**Calculated mean nearest-neighbour distance and density of crystals that contain vanadium**

Using vdW-DF3-opt2 in Quantum ESPRESSO, we obtained the mean nearest-neighbour distance and density of 14 crystals that contain vanadium. The table shows them. The mean atomic mass is not a calculated result. It follows from the formula.

```
crystal          mean nearest-neighbour distance (Å)  mean atomic mass (u)  density (g/cm³)
VB (Cmcm)                                       2.01                 30.88              5.7
V3B2 (P4/mbm)                                   2.08                 34.89              6.0
V3MoSi2 (Fmm2)                                  2.47                 50.82              6.3
V3Cr (Fm-3m)                                    2.54                 51.21              6.8
VCr (CsCl type)                                 2.50                 51.47              7.1
VGa (Cmcm)                                      2.52                 60.33              7.2
VCr3 (Fm-3m)                                    2.48                 51.73              7.4
VPd2 (Immm)                                     2.68                 87.93             10.3
TaV (P4/mmm)                                    2.69                115.95             12.4
TaV (P4/nmm)                                    2.67                115.95             12.4
TaV (CsCl type)                                 2.72                115.95             12.4
VPdPt (Pmmn)                                    2.67                117.48             13.7
VPdPt (Pmmm)                                    2.68                117.48             13.7
VPt2 (Immm)                                     2.69                147.03             17.0
```

The mean atomic mass largely follows the density. Crystals with a higher density mostly show a higher mean atomic mass. VCr3 and VGa go against this trend. The density of VCr3 is higher (7.4 g/cm³ against 7.2 g/cm³). Yet its mean atomic mass is lower: 51.73 u against 60.33 u. The mean density is 14.8 g/cm³ among the 3 crystals that contain platinum and 8.5 g/cm³ among the remaining ones.